**Worked example: minimum direct gaps of crystals of space group Pmm2**

For this exercise we calculated the minimum direct gaps of 16 crystals of space group Pmm2 with PBE0, using VASP 6.6.1, and collected the results in the table. Before the calculations, all structures were relaxed with a different method, PBE. Unlike the other values, the mean atomic mass needs no calculation beyond the formula.

| crystal | mean atomic mass (u) | minimum direct gap (eV) |
|---|---|---|
| SrTi2PbO6 | 49 | 5.00 |
| Ba2HfTiO6 | 60 | 4.96 |
| Ba3HfTi2O9 | 55 | 4.73 |
| BaTi2PbO6 | 54 | 4.70 |
| Ba2SrTi3O9 | 43 | 4.55 |
| ZrTi2Pb3O9 | 64 | 4.50 |
| ZrTiPb2O6 | 65 | 4.43 |
| HfTiPb2O6 | 74 | 4.42 |
| ZrTiGe2O6 | 38 | 4.01 |
| CsLuTeSe | 129 | 3.00 |
| BeCdTeSe | 82 | 2.43 |
| Ti2PdPtSiGe | 83 | 2.00 |
| Hf2PdPtSiGe | 127 | 1.84 |
| CsBiTeSe | 137 | 1.79 |
| CsInTeSe | 114 | 1.67 |
| GaInAsP | 73 | 1.54 |

Crystals with a higher mean atomic mass mostly have a smaller minimum direct gap, although this is a tendency rather than a strict rule. CsLuTeSe and GaInAsP go against this. The mean atomic mass is higher for CsLuTeSe (129 u) than for GaInAsP (73 u), whereas the minimum direct gap of CsLuTeSe, 3.00 eV, is larger than that of GaInAsP, 1.54 eV. A second exception is Ba2HfTiO6 compared with ZrTiGe2O6: the mean atomic mass of Ba2HfTiO6 is higher (60 u against 38 u), yet its minimum direct gap is larger (4.96 eV against 4.01 eV).